## Films that contain boron, calculated minimum direct gap, mean nearest-neighbour distance and electron affinity

This section collects minimum direct gap, mean nearest-neighbour distance and electron affinity for 17 films that contain boron. All values are my own PBEsol results from VASP.

\begin{tabular}{lrrrrr}
\hline
crystal & crystal structure & film & minimum direct gap (eV) & mean nearest-neighbour distance (Å) & electron affinity (eV) \\
\hline
ScAl2B3N6(11-20) & – & 9 Å, Sc at the surface & 2.150 & 1.6143 & 1.3 \\
AlBN2(11-20) & P3m1 & 4.3 Å & 1.946 & 1.5747 & 3.1 \\
Al4BSb5(100) & Imm2 & 4.2 Å & 1.256 & 2.4632 & 3.9 \\
Ga2BN3(10-10) & – & 8 Å, B at the surface & 2.073 & 1.7231 & 3.9 \\
AlBSbAs(11-20) & R3m & 3.8 Å & 1.321 & 2.1584 & 4.1 \\
AlBPN(11-20) & R3m & 9.5 Å & 1.226 & 1.7154 & 4.1 \\
B2CS(11-20) & R3m & 5.8 Å & 1.049 & 1.6158 & 4.2 \\
In2BAs3(11-20) & P3m1 & 6.0 Å & 0.507 & 2.3039 & 4.3 \\
InBP2(11-20) & P3m1 & 3.6 Å & 0.834 & 2.0286 & 4.5 \\
BP(10-10) & wurtzite & 5.5 Å & 1.600 & 1.8746 & 4.6 \\
B2SbAs(11-20) & R3m & 7.1 Å & 0.726 & 2.0862 & 4.7 \\
BPC2(110) & P222\_1 & 8.6 Å & 0.355 & 1.6276 & 4.7 \\
AlB3As2P2(010) & Cm & 6.8 Å & 0.680 & 2.0250 & 4.9 \\
BAs(110) & zinc blende & 22.0 Å & 1.391 & 2.0540 & 4.9 \\
GaBSO2(010) & Ima2 & 13.5 Å & 1.222 & 1.6561 & 5.1 \\
NbBO4(110) & I4\_1/amd & 6.6 Å & 2.854 & 1.5733 & 5.1 \\
BC2N(110) & P222\_1 & 12.8 Å & 0.290 & 1.5037 & 5.3 \\
\hline
\end{tabular}

Al4BSb5(100) has the largest mean nearest-neighbour distance in the table, at 2.4632 Å, and BC2N(110) the smallest, at 1.5037 Å. The mean nearest-neighbour distance and the minimum direct gap do not follow each other in any clear way here. Although the mean nearest-neighbour distance of ScAl2B3N6(11-20) (1.6143 Å) is close to that of BPC2(110) (1.6276 Å), their values of minimum direct gap, 2.150 eV and 0.355 eV, are well separated.